**Crystals that contain niobium and their elastic constant C13 and bulk modulus**

Below are the elastic constant C13 and bulk modulus of 8 crystals that contain niobium. All values were calculated with LDA using Quantum ESPRESSO.

| crystal | structure | C13 (GPa) | bulk modulus (GPa) |
|---|---|---|---|
| KNbO3 | R3m | 108 | 170.7 |
| NbAs | I4_1md | 124 | 185.5 |
| NbP | I4_1md | 135 | 209.9 |
| NbC | WC type | 151 | 298.8 |
| NbAs | WC type | 152 | 182.8 |
| NbN | WC type | 159 | 354.0 |
| NbP | WC type | 164 | 206.5 |
| NbN | I4_1md | 165 | 354.8 |

Where the bulk modulus is higher, the elastic constant C13 is usually higher too. Compare NbP (I4_1md) with NbAs (WC type). The bulk modulus is higher for NbP (I4_1md) (209.9 GPa against 182.8 GPa), but the elastic constant C13 of NbP (I4_1md) is lower (135 GPa against 152 GPa). With a bulk modulus of 209.9 GPa for NbP (I4_1md) and 206.5 GPa for NbP (WC type), the two are close, yet the elastic constant C13 is 135 GPa for NbP (I4_1md) and 164 GPa for NbP (WC type). The series NbN (I4_1md) 354.8 GPa, NbP (I4_1md) 209.9 GPa, NbAs (I4_1md) 185.5 GPa changes one element down a group, and the bulk modulus goes down every time.